We calculated lattice parameter c and elastic constant C33 for 6 crystals with the rutile structure that contain oxygen with PET-OMAD-S in UPET 0.3.1, and the results are collected in the table below.

| crystal | c (Å) | C33 (GPa) |
|---|---|---|
| HfO2 | 3.201 | 463 |
| IrO2 | 3.154 | 624 |
| SiO2 | 2.681 | 687 |
| SnO2 | 3.212 | 387 |
| GeO2 | 2.884 | 529 |
| RhO2 | 3.078 | 536 |

Sorting by lattice parameter c mostly sorts by elastic constant C33 in reverse: crystals with a larger lattice parameter c generally show a lower elastic constant C33. Compare IrO2 with GeO2: IrO2 has the larger lattice parameter c, 3.154 Å against 2.884 Å, and still its elastic constant C33 is higher, 624 GPa against 529 GPa. The elastic constant C33 is highest for SiO2, at 687 GPa, and lowest for SnO2, at 387 GPa. Moving down the group along SiO2 687 GPa, GeO2 529 GPa, SnO2 387 GPa, each step gives a smaller value for the elastic constant C33.